# A survey of band gaps in crystals that contain oxygen

For 14 crystals that contain oxygen, the band gaps were calculated with PBE, using GPAW 26.7.0. The results are collected in the table that follows. The atomic positions and cell shapes come from a prior relaxation at the PBEsol level. The mean atomic mass in the table is not a result of the calculations. It follows directly from the chemical formula.

```
crystal    structure  mean atomic mass (u)  band gap (eV)
Sr2HfSnO6       I4/m                  56.8          4.260
BaCaNb2O6     P4/mmm                  45.9          0.000
Sr2CdWO6       Fm-3m                  56.7          2.964
Zr2HfO6       I4/mmm                  50.8          3.291
ZrHf3O8        P-4m2                  62.9          4.359
Ba2ScTaO6     P4/mmm                  59.7          1.123
MgRh2O4       spinel                  42.0          1.085
LiCo3O6         C2/m                  28.0          0.000
SnSiO4        P6_3mc                  35.1          2.992
HfVO4           P2_1                  48.9          0.000
ZrHfO4        P2_1/c                  55.6          3.771
ScNbSn2O6     P4/mmm                  47.1          1.061
CsCNO           Pnma                  43.7          4.567
Al2O3           Cmcm                  20.4          4.553
```

CsCNO and Al2O3 have nearly the same band gap, 4.567 eV and 4.553 eV, but clearly different mean atomic masses: 43.7 u and 20.4 u. In this table, the band gap and the mean atomic mass show no clear relation to each other.